Results for films with (001) faces: mean nearest-neighbour distance and surface energy

The following table holds results for 11 films with (001) faces, namely their mean nearest-neighbour distance and surface energy. These were computed with PBEsol in the unnamed code.

| crystal | crystal structure | film | mean nearest-neighbour distance (Å) | surface energy (J/m²) |
|---|---|---|---|---|
| Li2O(001) | Pnma | 11.7 Å | 1.901 | 0.7 |
| LuNi4P2(001) | P4_2/mnm | 3.5 Å | 2.241 | 2.1 |
| Ti3O5(001) | Cmcm | 14.9 Å | 1.896 | 1.1 |
| ZrTi4N5(001) | I4/m | 4.3 Å | 2.071 | 1.5 |
| Ba2HfO4(001) | I4/mmm | 13.3 Å | 2.257 | 0.6 |
| RhAsTe(001) | P2_13 | 12.3 Å | 2.477 | 1.1 |
| InP(001) | rock salt | 16.4 Å | 2.696 | 0.5 |
| TiPtSi(001) | Pnma | 18.3 Å | 2.463 | 2.6 |
| LaC2(001) | I4/mmm | 13.1 Å | 1.710 | 0.9 |
| Nb(001) | bcc | 8.2 Å | 2.734 | 2.6 |
| MnSe2(001) | Pa-3 | 5.8 Å | 2.363 | 0.6 |

Among the crystals, 3 contain oxygen. Their mean surface energy is 0.8 J/m², compared with 1.5 J/m² for the remaining ones. For these crystals, the mean nearest-neighbour distance does not follow the surface energy in any clear way.